## Survey of distance to the site's neighbours and substitution energy in aluminium-doped crystals that contain germanium

The table lists the distance to the site's neighbours and substitution energy of 16 aluminium-doped crystals that contain germanium, calculated with PET-MAD-S 1.6 in UPET 0.3.1.

| crystal | crystal structure | defect | mean distance to neighbours (Å) | substitution energy (eV) |
|---|---|---|---|---|
| Si4GeC2 | R3m | Al-doped, cell of 42 atoms | 2.335 | 0.95 |
| Si4Ge5Sn | I-4m2 | Al-doped, cell of 30 atoms | 2.464 | -0.12 |
| SiGe3 | R3m | Al-doped, cell of 28 atoms | 2.443 | 0.02 |
| LaCu2Ge2 | I4/mmm | Al-doped, cell of 25 atoms | 2.460 | 0.40 |
| Si3Ge2C | Cm | Al-doped, cell of 36 atoms | 2.003 | -0.21 |
| Hf5Ge3 | P6_3/mcm | Al-doped, cell of 32 atoms | 2.928 | 0.85 |
| GaGeSbTe4 | – | Al-doped, sheet, cell of 28 atoms | 2.734 | -0.91 |
| SiGe | zinc blende | Al-doped, cell of 32 atoms | 2.444 | 0.07 |
| Ge5C | I-4m2 | Al-doped, cell of 30 atoms | 2.501 | -2.78 |
| WSiGe | I4mm | Al-doped, cell of 27 atoms | 2.681 | -0.25 |
| GeSn3O8 | Pmmm | Al-doped, cell of 24 atoms | 1.964 | -1.25 |
| Si2GeN4 | Imma | Al-doped, cell of 28 atoms | 1.955 | -2.20 |
| CaBe2Ge2 | P4/nmm | Al-doped, cell of 30 atoms | 2.430 | -0.04 |
| PdIrGe | P4/nmm | Al-doped, cell of 24 atoms | 2.479 | -0.58 |
| Si3Ge5Sn2 | I-4m2 | Al-doped, cell of 30 atoms | 2.483 | -0.08 |
| SiGe3Sn2 | P3m1 | Al-doped, cell of 36 atoms | 2.505 | -0.35 |

Knowing the substitution energy of a crystal in this table says little about its distance to the site's neighbours. At the two ends of the range in substitution energy stand Al-doped Si4GeC2, with 0.95 eV, and Al-doped Ge5C, with -2.78 eV.